### Calculated shear modulus, minimum optical phonon frequency and Poisson's ratio of crystals that contain platinum

I used SevenNet 0.13.0 with SevenNet-0 to calculate the shear modulus, minimum optical phonon frequency and Poisson's ratio for 17 crystals that contain platinum. The table gives the values I obtained. I added the mean atomic mass for comparison. It is taken from the formula and is not an output of the calculations.

| crystal | structure | shear modulus (GPa) | mean atomic mass (u) | min. optical phonon at Γ (cm⁻¹) | Poisson's ratio |
|---|---|---|---|---|---|
| FeNi6Pt | P4/mmm | 57 | 75.39 | 103 | 0.3755 |
| NiCu2Pt | C2/m | 52 | 95.22 | 96 | 0.3761 |
| Al2CuPt | Cm | 28 | 78.15 | 95 | 0.4048 |
| Cu2AgPt | C2/m | 37 | 107.51 | 81 | 0.3764 |
| MnCo9PdPt | P3m1 | 50 | 73.90 | 66 | 0.3670 |
| Fe2Co3Ni6Pt | Pm | 57 | 69.64 | 65 | 0.3738 |
| HfCo2PtSi4 | Pm | 43 | 75.47 | 64 | 0.3764 |
| Fe2CoNi2Pt3 | Pmm2 | 50 | 109.16 | 61 | 0.3558 |
| Al2NiPt | I4/mmm | 22 | 76.93 | 55 | 0.4333 |
| NiCu3Pt2 | Cm | 56 | 106.58 | 54 | 0.3715 |
| CoNi4Pt3Si8 | Cm | 40 | 68.98 | 52 | 0.3861 |
| Al6NiCuPt2 | P3m1 | 34 | 67.43 | 49 | 0.3826 |
| PdPt2RuGe4 | Pm | 26 | 111.02 | 44 | 0.4014 |
| CoPt7 | Fm-3m | 49 | 178.06 | 42 | 0.4022 |
| MnCo2Pt5 | Cmmm | 49 | 143.53 | 38 | 0.3923 |
| Ni2Pt2SiGe3 | Pm | 22 | 94.19 | 37 | 0.4206 |
| Al4AgPtRu2 | R-3m | 34 | 76.63 | 23 | 0.4071 |

Of all the crystals in the table, Al2NiPt has the highest Poisson's ratio (0.4333) and Fe2CoNi2Pt3 the lowest (0.3558). In general I found that a higher shear modulus goes together with a lower Poisson's ratio, but not in every case.

I noticed at least one case that does not fit. With 57 GPa, the shear modulus of FeNi6Pt is higher than the 50 GPa of Fe2CoNi2Pt3, but the Poisson's ratio of FeNi6Pt is higher, at 0.3755 against 0.3558. CoPt7 and Al6NiCuPt2 also do not follow the pattern. With 49 GPa, CoPt7 has the higher shear modulus of the two (Al6NiCuPt2 has 34 GPa), but its Poisson's ratio is higher: 0.4022 for CoPt7 and 0.3826 for Al6NiCuPt2. The 3 crystals that contain iron have a mean Poisson's ratio of 0.3684, while the others have a mean of 0.3927.